### Table of mean nearest-neighbour distance and surface energy for films that contain aluminium

PET-OMAD-S calculations in UPET supply the mean nearest-neighbour distance and surface energy for the 9 films that contain aluminium of this table.

| crystal | crystal structure | film | mean nearest-neighbour distance (Å) | surface energy (J/m²) |
|---|---|---|---|---|
| LaTiAl4(11-20) | P6/mmm | 6.7 Å | 2.73 | 1.008 |
| TiAl3(100) | I4/mmm | 5.7 Å | 2.67 | 1.884 |
| TiTaAl2Ru4(11-20) | R-3m | 8.6 Å | 2.56 | 2.747 |
| Al4Bi2SbP(11-20) | P3m1 | 10.8 Å | 2.56 | 0.384 |
| AlGaInSb2P(110) | C222_1 | 11.5 Å | 2.56 | 0.624 |
| GaAlP2(001) | Pmmn | 14.4 Å | 2.47 | 0.754 |
| Al5SbAs3P(010) | Cm | 4.1 Å | 2.39 | 0.658 |
| AlBP2(100) | C2/m | 11.8 Å | 2.00 | 0.757 |
| Al3GaO6(11-20) | R-3 | 4.8 Å | 1.76 | 1.369 |

At 2.747 J/m², the surface energy of TiTaAl2Ru4(11-20) is the highest in the table. That of Al4Bi2SbP(11-20), at 0.384 J/m², is the lowest. Sorting the table by surface energy leaves the mean nearest-neighbour distance without a clear pattern. For the 3 crystals that contain titanium, the mean surface energy comes to 1.880 J/m². For the others it comes to 0.758 J/m².